We ran r2SCAN calculations in GPAW for 14 crystals of space group P3m1. The table shows the resulting transverse speed of sound, elastic constant C44 and volume per atom.

<table>
<tr><th>crystal</th><th>transverse speed of sound (km/s)</th><th>C44 (GPa)</th><th>volume per atom (Å³)</th></tr>
<tr><td>MgHg2S3</td><td>1.67</td><td>13.95</td><td>25.078</td></tr>
<tr><td>AlGa5As6</td><td>3.06</td><td>41.58</td><td>22.900</td></tr>
<tr><td>Al2BiAs</td><td>2.51</td><td>25.51</td><td>27.286</td></tr>
<tr><td>ZnHgSe2</td><td>1.68</td><td>16.80</td><td>25.962</td></tr>
<tr><td>Zn2Cd2SeS3</td><td>2.18</td><td>19.11</td><td>23.049</td></tr>
<tr><td>Pb3TeSeS</td><td>1.89</td><td>42.20</td><td>30.051</td></tr>
<tr><td>ZnCdHgTe3</td><td>1.61</td><td>14.56</td><td>32.899</td></tr>
<tr><td>Zn3HgSeS3</td><td>2.22</td><td>22.40</td><td>21.694</td></tr>
<tr><td>AlIn2Sb3</td><td>2.22</td><td>22.81</td><td>33.045</td></tr>
<tr><td>Ga3SbP2</td><td>3.13</td><td>40.25</td><td>23.104</td></tr>
<tr><td>ZnCdHgSe3</td><td>1.66</td><td>15.08</td><td>26.957</td></tr>
<tr><td>Al3In3As5P</td><td>2.82</td><td>31.62</td><td>25.132</td></tr>
<tr><td>SrAlGeH</td><td>3.29</td><td>41.69</td><td>19.503</td></tr>
<tr><td>ZnCdHgS3</td><td>1.86</td><td>16.71</td><td>23.585</td></tr>
</table>

Pb3TeSeS has the highest elastic constant C44, at 42.20 GPa. MgHg2S3 has the lowest elastic constant C44, at 13.95 GPa. Crystals with a higher elastic constant C44 mostly have a higher transverse speed of sound as well.

Pb3TeSeS and Al2BiAs break the trend. With 42.20 GPa, the elastic constant C44 of Pb3TeSeS is higher than the 25.51 GPa of Al2BiAs. The transverse speed of sound of Pb3TeSeS is lower, though: 1.89 km/s against 2.51 km/s. For the 6 crystals that contain mercury, the elastic constant C44 averages 16.58 GPa. The remaining crystals average 33.10 GPa. Pb3TeSeS and SrAlGeH match closely in elastic constant C44, at 42.20 GPa and 41.69 GPa. In transverse speed of sound they differ clearly, at 1.89 km/s and 3.29 km/s. Going down the group gives a steady fall in elastic constant C44: ZnCdHgS3 16.71 GPa, ZnCdHgSe3 15.08 GPa, ZnCdHgTe3 14.56 GPa.